Defect formation energy and gap between filled and empty levels across point defects in crystals that contain oxygen

We calculate the defect formation energy and gap between filled and empty levels of 10 point defects in crystals that contain oxygen with PBEsol, using VASP 6.6.1, and collect the results in the table below.

| crystal | crystal structure | defect | defect formation energy (eV) | gap between filled and empty levels (eV) |
|---|---|---|---|---|
| Zr2HfTiO8 | I-42m | O interstitial, cell of 25 atoms | 1.661 | 3.10 |
| Mg2Ti3O8 | P6_3mc | O vacancy (next to 1 Mg and 3 Ti), cell of 25 atoms | 6.282 | 0.76 |
| Na3Cu5O4 | Cm | Cu-on-Na antisite (10-fold site), cell of 24 atoms | 1.586 | 0.65 |
| Zn4CdO5 | R3m | O vacancy (site 4 of 5), cell of 29 atoms | 3.910 | 0.64 |
| Ba2LaTaO6 | R-3 | O vacancy, cell of 29 atoms | 6.460 | 0.16 |
| Ba2SrWO6 | R-3 | W-on-Ba antisite, cell of 30 atoms | 6.500 | 0.08 |
| Mg2SiGeO6 | R3 | Mg-on-Ge antisite, cell of 40 atoms | 2.721 | 0.00 |
| Sc2ZnSiO6 | P2_1/c | Si-on-Zn antisite, cell of 40 atoms | 3.062 | 0.00 |
| TiCd2SnO6 | R3 | H interstitial, cell of 41 atoms | 0.672 | 0.00 |
| Ta2O5 | Cmmm | P interstitial, cell of 29 atoms | 2.662 | 0.00 |

The defect formation energy ranges from 0.672 eV for the H interstitial in TiCd2SnO6 to 6.500 eV for the W-on-Ba antisite in Ba2SrWO6. Across the table, the gap between filled and empty levels does not follow the defect formation energy in any clear way. The defect energies describe neutral defects, with atoms exchanged with the pure elements.